### Table of work function and mean nearest-neighbour distance for films that contain aluminium

For 12 films that contain aluminium we give the work function and mean nearest-neighbour distance. All values were computed with PBE using CP2K 2026.2.

\begin{tabular}{lrrrr}
\hline
crystal & crystal structure & film & work function (eV) & mean nearest-neighbour distance (Å) \\
\hline
ZnAl4Pd(100) & I422 & 12.4 Å & 4.19 & 2.57 \\
AlNi(10-10) & R-3m & 5.5 Å & 4.23 & 2.42 \\
TiAlSi(001) & – & 7 Å, Al at the surface & 4.60 & 2.55 \\
AlAu2(110) & – & 9 Å, Al at the surface & 4.87 & 2.72 \\
Ti3AlSi2(100) & – & 10 Å, Al at the surface & 3.10 & 2.48 \\
AlNi2Si(110) & – & 8 Å, Si at the surface & 4.91 & 2.45 \\
Hf3AlGe2(101) & – & 8 Å, Al at the surface & 4.24 & 2.71 \\
Al7Pt6Si2(10-10) & – & 11 Å, Si at the surface & 4.91 & 2.47 \\
AlIr(11-20) & R-3m & 7.0 Å & 4.44 & 2.58 \\
Ti2Al7Pt6(10-10) & – & 11 Å, Ti at the surface & 3.94 & 2.50 \\
TiAl3Ni(001) & – & 10 Å, Ni at the surface & 4.71 & 2.52 \\
Al4CuRu(101) & – & 8 Å, Ru at the surface & 4.71 & 2.43 \\
\hline
\end{tabular}

Ti3AlSi2(100) (2.48 Å) and Al7Pt6Si2(10-10) (2.47 Å) are close in mean nearest-neighbour distance. Their work functions, 3.10 eV and 4.91 eV, are not. Across this table, the mean nearest-neighbour distance gives no clear guide to the work function.